The table lists the volume per atom and density of 12 crystals that contain gallium, calculated with PBEsol in the unnamed plane-wave code. The mean atomic mass is included for reference. It is derived from the formula rather than from the calculations.

| crystal | volume per atom (Å³) | mean atomic mass (u) | density (g/cm³) |
|---|---|---|---|
| EuAlGa2Pt (Imm2) | 19.187 | 102.69 | 8.9 |
| GaBiO3 (R32) | 12.868 | 65.34 | 8.4 |
| GaAs (NiAs type) | 18.830 | 72.32 | 6.4 |
| AlGaCuAgTe4 (I-4) | 28.293 | 97.32 | 5.7 |
| ScGa3O6 (Cm) | 10.551 | 35.01 | 5.5 |
| Ga6In6Sb9AsP2 (P1) | 29.408 | 97.50 | 5.5 |
| Sr4AlGa3Ge4 (P-6m2) | 24.334 | 73.10 | 5.0 |
| GaIn5AsP5 (Pmm2) | 24.893 | 72.80 | 4.9 |
| Y2AlGaN4 (P3m1) | 14.359 | 41.32 | 4.8 |
| CaGaGeH (P3m1) | 16.956 | 45.86 | 4.5 |
| GaAl3N4 (R3m) | 10.708 | 25.84 | 4.0 |
| GaAlP2 (P-4m2) | 20.299 | 39.66 | 3.2 |

- Among these crystals, Ga6In6Sb9AsP2 has the largest volume per atom (29.408 Å³) and ScGa3O6 the smallest volume per atom (10.551 Å³).
- Volume per atom and mean atomic mass are positively correlated in this set: crystals whose volume per atom is larger mostly have a higher mean atomic mass.
- One exception concerns GaIn5AsP5 and EuAlGa2Pt. The volume per atom is larger for GaIn5AsP5 (24.893 Å³) than for EuAlGa2Pt (19.187 Å³), whereas the mean atomic mass is lower for GaIn5AsP5 (72.80 u) than for EuAlGa2Pt (102.69 u).
- The 3 crystals that contain phosphorus have a mean volume per atom of 24.867 Å³, compared with 17.343 Å³ for the others.